Density of states near the Fermi level, degree of spin polarisation near the Fermi level and net spin moment per atom of crystals that contain nickel

Table 1 gives calculated values of density of states near the Fermi level, degree of spin polarisation near the Fermi level and net spin moment per atom for 10 crystals that contain nickel. The calculations used AM05 and were run in SIESTA. The atomic positions and cell shapes had been optimised with PBE in advance. Mean atomic masses are fixed by the composition. They do not depend on the calculations.

```
crystal,structure,DOS within 0.2 eV of the Fermi level (states/eV per atom),degree of spin polarisation (%),mean atomic mass (u),net moment per atom (μB)
MnFeNi5Pd,Amm2,0.7,43.3,63.8,1.21
Fe2CoNi,P2/m,1.0,68.0,57.3,1.92
FeNiPdPt,Cmmm,1.0,53.2,104.0,1.07
Mn2Fe2Ni3Pd,Pmmm,1.1,46.4,63.0,1.83
FeCoNi2,I-4m2,1.1,68.2,58.0,1.39
MnCoNi6,Pmm2,1.2,59.4,58.3,1.08
CoNiPdPt,Cmmm,1.3,62.9,104.8,0.82
VNiSi,half-Heusler,1.4,82.5,45.9,0.31
NiAu2Pd2Pt3,Fmm2,1.4,41.7,156.3,0.17
Ni3Pd,Cu3Au type,1.8,79.2,70.6,0.60
```

In most cases, a larger net spin moment per atom goes with a lower density of states near the Fermi level. A counterexample is found in Mn2Fe2Ni3Pd and MnFeNi5Pd. With 1.83 μB against 1.21 μB, Mn2Fe2Ni3Pd has the larger net spin moment per atom. With 1.1 states/eV per atom against 0.7 states/eV per atom, its density of states near the Fermi level is still higher than that of MnFeNi5Pd. Another exception involves FeCoNi2 and FeNiPdPt. Here FeCoNi2 has a larger net spin moment per atom, 1.39 μB versus 1.07 μB. Its density of states near the Fermi level of 1.1 states/eV per atom is still higher than the 1.0 states/eV per atom of FeNiPdPt. Crystals that contain iron number 5 in this table. Their mean net spin moment per atom is 1.48 μB, compared with 0.60 μB for the others. Of the crystals listed, Fe2CoNi has the largest net spin moment per atom, at 1.92 μB. The smallest net spin moment per atom belongs to NiAu2Pd2Pt3, at 0.17 μB.